**Bulk modulus, Poisson's ratio and elastic constant C11 for a set of crystals that contain calcium**

This table covers 6 crystals that contain calcium. The columns give bulk modulus, Poisson's ratio and elastic constant C11, calculated with PET-MAD-S 1.6 using UPET.

```
crystal             bulk modulus (GPa)  Poisson's ratio  C11 (GPa)
Ba2CaMoO6 (Fm-3m)               115.98           0.2600     238.96
Ca3MgC4N8 (R-3m)                 71.16           0.3366     100.85
CaSiF6 (Fm-3m)                   69.63           0.3215     181.30
Ca3Ag3As2P (P-62m)               64.21           0.2433     114.25
CaAlAs (P3m1)                    50.46           0.2455     107.13
CaSnNCl (R3m)                    30.40           0.2935      89.74
```

The bulk modulus and the elastic constant C11 tend to rise together. The tendency does not hold for Ca3MgC4N8 and Ca3Ag3As2P. Ca3MgC4N8 has a higher bulk modulus (71.16 GPa vs. 64.21 GPa). Its elastic constant C11 is nonetheless lower (100.85 GPa vs. 114.25 GPa). Ba2CaMoO6 has the highest elastic constant C11 in the table, at 238.96 GPa. CaSnNCl has the lowest, at 89.74 GPa.